# Results for crystals that contain titanium: volume per atom and Young's modulus

This table contains volume per atom and Young's modulus of 9 crystals that contain titanium. The values come from PET-OMat-S calculations run in UPET 0.3.1.

| crystal | structure | volume per atom (Å³) | Young's modulus (GPa) |
|---|---|---|---|
| Ti2VC3 | Immm | 9.8 | 443.93 |
| Y2MgTiS6 | P-6m2 | 23.6 | 52.22 |
| TiPbN2 | R-3m | 13.3 | 204.67 |
| TiAlCu6 | Pmm2 | 12.6 | 126.93 |
| ZrTiIrMo | F-43m | 16.7 | 197.98 |
| Ti2VCN2 | I4mm | 9.5 | 427.89 |
| Ti2Nb3Ge3 | P6_3/mcm | 16.4 | 103.55 |
| TiN | zinc blende | 12.2 | 195.05 |
| Ti3Sn | Cu3Au type | 18.0 | 72.44 |

- The data show a tendency for Young's modulus to decrease as volume per atom increases: entries with a larger volume per atom mostly have a lower Young's modulus.
- The tendency does not hold for TiPbN2 compared with TiN. With volume per atom values of 13.3 Å³ and 12.2 Å³, their Young's moduli are 204.67 GPa and 195.05 GPa, so the Young's modulus of TiPbN2 is higher.
- A second exception is ZrTiIrMo against TiAlCu6: the volume per atom of ZrTiIrMo is larger (16.7 Å³ against 12.6 Å³), yet its Young's modulus is higher (197.98 GPa against 126.93 GPa).
- The 3 crystals that contain nitrogen have a mean volume per atom of 11.7 Å³. For the others the mean is 16.2 Å³.
- The largest volume per atom in the table belongs to Y2MgTiS6 (23.6 Å³), the smallest to Ti2VCN2 (9.5 Å³).